Computed band gaps of crystals of space group P3m1 that contain sulfur

Here 10 crystals of space group P3m1 that contain sulfur are listed with band gaps. These values were calculated in GPAW with LDA. Before these calculations, all structures were relaxed with PBEsol. The column of mean atomic mass needs no calculation. The formula fixes it.

| crystal | mean atomic mass (u) | band gap (eV) |
|---|---|---|
| Hg2TeS | 140.21 | 0.00 |
| Hg5PbS6 | 116.88 | 0.00 |
| Zn3HgTe3S | 101.45 | 0.00 |
| Cd2TeS | 96.12 | 0.00 |
| Zn2Hg2SeS3 | 88.39 | 0.00 |
| Zn2TeS | 72.60 | 0.17 |
| Zn6Te2SeS3 | 68.55 | 0.22 |
| Zn6SeS5 | 52.63 | 1.49 |
| Mg3CdSeS3 | 45.06 | 1.93 |
| MgZnS2 | 38.45 | 2.27 |

In most pairs of crystals, the one with the higher mean atomic mass has the smaller band gap. The 5 crystals that contain tellurium have a mean band gap of 0.08 eV. For the others the mean is 1.14 eV. The band gaps here come from LDA. Such values are usually smaller than measured ones.